### Band gap and electron affinity computed for sheets that contain platinum

Table 1 gives calculated values of band gap and electron affinity for 8 sheets that contain platinum. The calculations used LDA and were run in VASP. All calculations start from structures that had been relaxed with PBE+D3(BJ).

\begin{tabular}{lrrr}
\hline
crystal & form & band gap (eV) & electron affinity (eV) \\
\hline
Pt2SnSe6 & single layer & 0.93 & 4.705 \\
PtSe2 & 2 layers & 0.15 & 4.884 \\
PtSnSe4 & single layer & 0.71 & 4.923 \\
PtSnS4 & 3 layers & 0.97 & 5.168 \\
PtS2 & 5 layers & 0.22 & 5.207 \\
PtSnSe2S2 & 2 layers & 0.68 & 5.228 \\
PdPtS4 & single layer & 1.11 & 5.410 \\
Zr2PtSnS8 & single layer & 0.82 & 5.672 \\
\hline
\end{tabular}

The band gap ranges from 0.15 eV for PtSe2 to 1.11 eV for PdPtS4. Within this table, the band gap and the electron affinity show no evident correlation. A mean band gap of 0.82 eV is found for the 5 crystals that contain tin. The other crystals give a mean of 0.49 eV.